## Calculated elastic constant C12, maximum zone-centre phonon frequency without LO shift and elastic constant C13 of crystals that contain germanium

The elastic constant C12, maximum zone-centre phonon frequency without LO shift and elastic constant C13 of 19 crystals that contain germanium have been calculated with PET-OMat-S, using UPET 0.3.1. The results are collected in the following table.

```
crystal                C12 (GPa)  max. phonon at Γ, no LO shift (cm⁻¹)  C13 (GPa)
GeC (R-3m)                 69.66                                 933.8     -21.45
CaCuGeSe3 (P-6)            53.23                                 242.6      17.61
Ge3Sb4 (P6_3/m)            19.69                                 201.5      21.86
LaGePb (P-6m2)             84.15                                 152.3      25.92
MnInGe (P4/nmm)            41.64                                 227.7      25.97
Ca2Hg3Ge (R-3m)            44.93                                 161.3      35.18
Si3Ge3P8 (P-6)             50.31                                 480.6      41.19
CdGe2SnP4 (I-4)            49.92                                 321.6      41.56
ZnSi2GeP4 (I-4)            59.32                                 457.4      46.93
HfSi3Ge2C2 (P3m1)          72.39                                 708.1      68.35
GeSn5N8 (I-4)              84.27                                 720.9      72.24
MgCdGePbO6 (R3)           108.35                                 598.7      80.75
IrRuGePb (P4mm)            93.63                                 214.6      83.70
Mn4GeS8 (F-43m)            77.96                                 439.4      84.80
Ru4SiGe3 (R3)             122.61                                 396.1     102.07
NiPdGe (P3m1)             168.38                                 253.8     111.07
Hf4Ti2SiGeO16 (P-4m2)      93.05                                 961.7     136.68
Ru6GeAs (R-3m)            237.13                                 293.0     139.09
TaIrRuGe (P4mm)           143.73                                 238.1     163.15
```

Of all entries, Ru6GeAs has the highest elastic constant C12, at 237.13 GPa, while Ge3Sb4 has the lowest, at 19.69 GPa. Where the elastic constant C13 is higher, the elastic constant C12 is mostly higher too. Against the trend, a higher elastic constant C13 is found for Ca2Hg3Ge than for GeC (35.18 GPa and -21.45 GPa), whereas the elastic constant C12 of Ca2Hg3Ge is lower: 44.93 GPa, compared with 69.66 GPa. CdGe2SnP4 and LaGePb also depart from the tendency. Although a higher elastic constant C13 is obtained for CdGe2SnP4 (41.56 GPa, compared with 25.92 GPa for LaGePb), its elastic constant C12 of 49.92 GPa is lower than the 84.15 GPa found for LaGePb. The elastic constant C13 of Hf4Ti2SiGeO16, 136.68 GPa, is close to that of Ru6GeAs, 139.09 GPa. The elastic constant C12, however, is 93.05 GPa for Hf4Ti2SiGeO16 and 237.13 GPa for Ru6GeAs. Among the crystals, 4 contain ruthenium. Their mean elastic constant C12 is 149.28 GPa, against 71.82 GPa for the remainder.